Table of formation energy and mean nearest-neighbour distance: crystals of space group Cm

The formation energy and mean nearest-neighbour distance of 8 crystals of space group Cm were computed in SevenNet at the SevenNet-l3i5 level and are listed here.

```
crystal      formation energy (eV/atom)  mean nearest-neighbour distance (Å)
MnCdTeSe                         -0.400                               2.6444
AlGaIn4As6                       -0.298                               2.5524
Ga3InSb2AsP                      -0.215                               2.5123
Si5Ge3                            0.004                               2.3916
Al4GaInN6                        -0.994                               1.9249
ScAlO3                           -3.137                               1.8727
Sc2HfSiO7                        -3.295                               1.8352
Al2SiGeO7                        -2.529                               1.7123
```

In most pairs, the crystal with the higher formation energy also has the larger mean nearest-neighbour distance. Si5Ge3 and MnCdTeSe run against this tendency: Si5Ge3 has the higher formation energy (0.004 eV/atom against -0.400 eV/atom), yet its mean nearest-neighbour distance is smaller, 2.3916 Å against 2.6444 Å. The largest mean nearest-neighbour distance in the table belongs to MnCdTeSe, at 2.6444 Å, and the smallest to Al2SiGeO7, at 1.7123 Å.